# Mean nearest-neighbour distance and layer spacing for a set of sheets that contain chlorine

The 18 sheets that contain chlorine in the table are listed with their mean nearest-neighbour distance and layer spacing. These were obtained from calculations with MACE-MPA-0+D3(BJ) in MACE.

<table>
<tr><th>crystal</th><th>form</th><th>mean nearest-neighbour distance (Å)</th><th>layer spacing (Å)</th></tr>
<tr><td>HfNCl</td><td>2 layers</td><td>2.316</td><td>9.20</td></tr>
<tr><td>TiZnCl2O2</td><td>2 layers</td><td>2.101</td><td>8.32</td></tr>
<tr><td>ZrHfN2Cl2</td><td>2 layers</td><td>2.335</td><td>9.26</td></tr>
<tr><td>SbAsI3Cl3</td><td>2 layers</td><td>2.575</td><td>6.32</td></tr>
<tr><td>MnPbI2Cl2</td><td>2 layers</td><td>2.752</td><td>6.57</td></tr>
<tr><td>Zn2GeP2Cl2</td><td>2 layers</td><td>2.312</td><td>5.39</td></tr>
<tr><td>HfTiN2Cl2</td><td>2 layers</td><td>2.182</td><td>8.06</td></tr>
<tr><td>NiICl</td><td>3 layers</td><td>2.530</td><td>6.27</td></tr>
<tr><td>CuCl2</td><td>3 layers</td><td>2.282</td><td>5.76</td></tr>
<tr><td>ZrTiN2Cl2</td><td>3 layers</td><td>2.213</td><td>8.08</td></tr>
<tr><td>Li2ReCl6</td><td>2 layers</td><td>2.414</td><td>5.95</td></tr>
<tr><td>Bi4AsTe4Cl</td><td>2 layers</td><td>3.030</td><td>9.82</td></tr>
<tr><td>CdCl2</td><td>5 layers</td><td>2.660</td><td>5.80</td></tr>
<tr><td>MnZnPCl</td><td>3 layers</td><td>2.364</td><td>6.51</td></tr>
<tr><td>Re3S4Cl</td><td>2 layers</td><td>2.377</td><td>7.87</td></tr>
<tr><td>NiBrCl</td><td>turned 180°, Cl over Br</td><td>2.445</td><td>6.48</td></tr>
<tr><td>BeCl2</td><td>2 layers</td><td>2.255</td><td>6.10</td></tr>
<tr><td>ZrTiP2Cl2</td><td>3 layers</td><td>2.497</td><td>6.13</td></tr>
</table>

In this table, the mean nearest-neighbour distance and the layer spacing show no clear relation. With mean nearest-neighbour distance values of 2.414 Å and 2.377 Å, Li2ReCl6 and Re3S4Cl are nearly alike in this respect, yet their layer spacing is 5.95 Å and 7.87 Å, respectively.